### The distance to the site's neighbours and maximum atomic spin moment of niobium-doped crystals

For 12 niobium-doped crystals, the distance to the site's neighbours and maximum atomic spin moment were calculated with PBEsol using Quantum ESPRESSO, and the results are collected in the table below.

| crystal | crystal structure | defect | mean distance to neighbours (Å) | max. spin moment of an atom (μB) |
|---|---|---|---|---|
| TiAu2 | I4/mmm | Nb-doped, cell of 27 atoms | 2.8183 | 0.31 |
| CrCo2Si | Heusler | Nb-doped, cell of 32 atoms | 2.4514 | 1.99 |
| TiCdCl6 | – | Nb-doped, sheet, cell of 32 atoms | 2.3895 | 0.39 |
| CoMoSi | half-Heusler | Nb-doped, cell of 24 atoms | 2.3890 | 0.36 |
| HfCr3N4 | Pm-3m | Nb-doped, cell of 32 atoms | 2.1928 | 2.31 |
| HfWO5 | Cc | Nb-doped, cell of 28 atoms | 2.0155 | 0.26 |
| HfTiO4 | P2_12_12 | Nb-doped, cell of 24 atoms | 2.0077 | 0.22 |
| ZrO2 | P4_2/nmc | Nb-doped, cell of 24 atoms | 1.9998 | 0.43 |
| Li2ZrWO6 | R3 | Nb-doped, cell of 40 atoms | 1.9850 | 0.16 |
| Li2ZrTeO6 | R3 | Nb-doped, cell of 40 atoms | 1.9821 | 0.14 |
| CaWO4 | I4_1/a | Nb-doped, cell of 24 atoms | 1.8653 | 0.13 |
| SrWO4 | I4_1/a | Nb-doped, cell of 24 atoms | 1.8604 | 0.16 |

In most cases, a larger distance to the site's neighbours is accompanied by a larger maximum atomic spin moment. Compared with Nb-doped HfCr3N4, Nb-doped TiAu2 has the larger distance to the site's neighbours (2.8183 Å against 2.1928 Å) and nevertheless the smaller maximum atomic spin moment (0.31 μB against 2.31 μB), contrary to the tendency. Among these crystals, the distance to the site's neighbours is largest for Nb-doped TiAu2 (2.8183 Å) and smallest for Nb-doped SrWO4 (1.8604 Å). Separating the 7 crystals that contain oxygen from the remainder gives mean values of the distance to the site's neighbours of 1.9594 Å and 2.4482 Å, respectively.